Volume per atom, maximum atomic spin moment and density for a set of crystals that contain iron

This table holds calculated volume per atom, maximum atomic spin moment and density for 9 crystals that contain iron. The method is PBEsol, the program VASP.

| crystal | structure | volume per atom (Å³) | max. spin moment of an atom (μB) | density (g/cm³) |
|---|---|---|---|---|
| Fe2N2O7 | C2/m | 9.0 | 3.68 | 4.211 |
| Cr4FeNiS8 | F-43m | 15.8 | 2.58 | 4.354 |
| Fe2AsI | R3m | 20.1 | 2.21 | 6.470 |
| SrFeSnBiO6 | F-43m | 13.3 | 2.37 | 7.076 |
| Fe2P | Pnma | 10.4 | 1.39 | 7.558 |
| FeAuSe2 | Amm2 | 21.6 | 2.93 | 7.894 |
| FeNiB | Ima2 | 8.6 | 1.82 | 8.043 |
| Mn2FeCoNi12 | I4/mmm | 10.7 | 3.21 | 9.025 |
| MnFeNi9Pt | Amm2 | 11.1 | 3.20 | 10.440 |

At 3.68 μB, the maximum atomic spin moment of Fe2N2O7 is the largest in the table. At 1.39 μB, that of Fe2P is the smallest. Sorting by volume per atom leaves the maximum atomic spin moment without any clear pattern.